**Computed Debye temperature and linear thermal expansion coefficient at 300 K for crystals that contain oxygen**

For 19 crystals that contain oxygen, we calculated the Debye temperature and linear thermal expansion coefficient at 300 K with PET-OMAD-S in UPET, and the results are collected in the table below.

| crystal | structure | elastic Debye temperature (K) | linear thermal expansion at 300 K (×10⁻⁶/K) |
|---|---|---|---|
| Cs2HgO2 | I4/mmm | 141.2 | 28 |
| KNa3O2 | Pn-3m | 270.4 | 28 |
| Na2HgO2 | I4/mmm | 286.8 | 25 |
| LiNbO3 | R-3 | 430.3 | 21 |
| Sr3SnO | Pm-3m | 295.7 | 18 |
| Sr3PbO | Pm-3m | 269.2 | 17 |
| LuBi2ClO4 | P4/mmm | 298.3 | 14 |
| CaO | rock salt | 650.2 | 12 |
| LaYNb2O8 | C2 | 422.0 | 12 |
| SnO2 | Pa-3 | 546.3 | 9 |
| GeO2 | P4_12_12 | 320.3 | 9 |
| LaNbO4 | C2/c | 340.0 | 7 |
| GaBO3 | R-3c | 742.5 | 7 |
| AlGaO3 | R3c | 764.8 | 7 |
| AlGa2Cu3O6 | C2/m | 488.7 | 6 |
| ScAlO3 | R3c | 765.7 | 5 |
| TiSi3O8 | Cmmm | 1031.8 | 5 |
| LuYP2O8 | I-4m2 | 531.6 | 4 |
| MgZn2O3 | P3m1 | 434.8 | 4 |

There is a clear tendency for the Debye temperature to be lower in crystals whose linear thermal expansion coefficient at 300 K is larger. Exceptions do occur. AlGaO3 has a larger linear thermal expansion coefficient at 300 K than MgZn2O3 (7 ×10⁻⁶/K against 4 ×10⁻⁶/K), yet its Debye temperature is higher (764.8 K against 434.8 K). Of all entries, TiSi3O8 has the highest Debye temperature (1031.8 K) and Cs2HgO2 the lowest (141.2 K). For the 3 entries that contain aluminium, the mean Debye temperature is 673.1 K, against 438.2 K for the others.